### Results: elastic constant C11, elastic constant C12 and elastic constant C44 for crystals that contain lead

The table below lists the elastic constant C11, elastic constant C12 and elastic constant C44 of 13 crystals that contain lead, which I calculated with PET-OMat-S in UPET. The mean atomic mass needs no calculation beyond the formula itself. These are calculated results only. They do not show whether all the crystals can be made, and some have never existed except on paper.

\begin{tabular}{lrrrrr}
\hline
crystal & structure & mean atomic mass (u) & C11 (GPa) & C12 (GPa) & C44 (GPa) \\
\hline
Li2Pb & cubic Laves & 74 & 37 & 20.25 & 10.3 \\
HgPbBi2 & P4/mmm & 206 & 48 & 51.53 & 5.7 \\
HgPbTe2 & R-3m & 166 & 50 & 36.21 & 2.7 \\
Ca2Sn2Pb3Sb & P-4m2 & 133 & 52 & 33.62 & 14.4 \\
AuPb & NiAs type & 202 & 63 & 68.44 & 15.8 \\
CdPb4Se5 & I4/mmm & 134 & 70 & 40.60 & 12.1 \\
Pb5TeSe2S2 & R-3m & 139 & 75 & 26.36 & 36.8 \\
AuRhPb4 & I422 & 188 & 82 & 55.16 & 12.4 \\
Ni3Pb2 & R-3m & 118 & 148 & 81.56 & 34.5 \\
Cr3Fe3Pb2 & P-6m2 & 92 & 162 & 80.95 & 55.7 \\
Si3Pb3N8 & R3 & 58 & 183 & 79.98 & 49.8 \\
RuPbO3 & cubic perovskite & 71 & 227 & 133.63 & 54.8 \\
Ti4AlPbC2 & P-6m2 & 56 & 261 & 71.32 & 83.6 \\
\hline
\end{tabular}

The elastic constant C44 ranges from 2.7 GPa for HgPbTe2 to 83.6 GPa for Ti4AlPbC2. As a rule in this table, a higher elastic constant C44 goes together with a higher elastic constant C11. One pair that does not fit is Li2Pb (elastic constant C44 10.3 GPa, elastic constant C11 37 GPa) and HgPbTe2 (elastic constant C44 2.7 GPa, elastic constant C11 50 GPa). The elastic constant C44 of Li2Pb is higher, and still its elastic constant C11 is lower.